## Computed effective hole mass, lattice parameter a and band gap of crystals of space group P-43m

The following table covers 6 crystals of space group P-43m. It shows their calculated effective hole mass, lattice parameter a and band gap, obtained with optB88-vdW in CP2K.

| crystal | hole mass (mₑ) | a (Å) | band gap (eV) |
|---|---|---|---|
| Li3NbS4 | 2.02 | 5.9911 | 2.713 |
| Mg4ZrN4 | 1.21 | 4.9716 | 2.354 |
| Al4As3P | 0.26 | 5.6720 | 1.613 |
| TaCu3Se4 | 0.64 | 5.7115 | 1.578 |
| Na2Cd3Se4 | 0.29 | 6.4071 | 0.798 |
| Na2Cd3Te4 | 0.24 | 6.8425 | 0.765 |

For the lattice parameter a, the two ends of the range are Na2Cd3Te4 and Mg4ZrN4. Na2Cd3Te4 sits at the top with 6.8425 Å, and Mg4ZrN4 sits at the bottom with 4.9716 Å. Most crystals with a larger band gap have a smaller lattice parameter a. This is a tendency, not a strict rule. The tendency does not hold everywhere. Take Li3NbS4 and Al4As3P. The band gap of Li3NbS4 is 2.713 eV and that of Al4As3P is 1.613 eV, so Li3NbS4 has the larger band gap. Even so, the lattice parameter a of Li3NbS4 is larger than that of Al4As3P, 5.9911 Å compared with 5.6720 Å.